The following table collects the maximum shift of a host atom, maximum atomic spin moment and outward shift of the neighbours for 9 indium vacancies. Every entry comes from a calculation with PBEsol in VASP.

```
crystal    crystal structure                                                                               defect  max. shift of a host atom (Å)  max. spin moment of an atom (μB)  mean outward shift of neighbours (Å)
Rb3InS3                 C2/m                                                         In vacancy, cell of 27 atoms                          1.144                              0.24                                  -0.1
Al3In5N8                  Cm                                           In vacancy (site 3 of 5), cell of 31 atoms                          0.182                              0.48                                   0.1
AlIn2N3                   Cm                                           In vacancy (site 2 of 4), cell of 35 atoms                          0.282                              0.44                                   0.2
GaInN2                  P3m1                                           In vacancy (site 2 of 3), cell of 35 atoms                          0.189                              0.48                                   0.1
In5As2P3                 R3m                                           In vacancy (site 3 of 5), cell of 29 atoms                          0.511                              0.12                                  -0.3
In2O3                   Ia-3                                           In vacancy (site 1 of 2), cell of 39 atoms                          0.211                              0.25                                   0.2
AlGaIn2N4                I-4  In vacancy (site 1 of 2), +1.5% biaxial strain in the (001) plane, cell of 31 atoms                          0.350                              0.17                                   0.3
AlIn3O6                   R3                                           In vacancy (site 2 of 3), cell of 39 atoms                          0.353                              0.41                                   0.2
InAlN2                 I-42d                                                         In vacancy, cell of 31 atoms                          0.348                              0.16                                   0.3
```

Here the two properties run against each other: where the maximum shift of a host atom is larger, the maximum atomic spin moment is usually smaller. Compare the In vacancy in Rb3InS3 and the In vacancy in InAlN2. The In vacancy in Rb3InS3 has the larger maximum shift of a host atom, 1.144 Å against 0.348 Å. But its maximum atomic spin moment, 0.24 μB, is larger than the 0.16 μB of the In vacancy in InAlN2. The In vacancy in AlGaIn2N4 and the In vacancy in AlIn3O6 have almost equal maximum shift of a host atom, 0.350 Å and 0.353 Å. Their maximum atomic spin moment, however, is quite different, 0.17 μB for the In vacancy in AlGaIn2N4 and 0.41 μB for the In vacancy in AlIn3O6.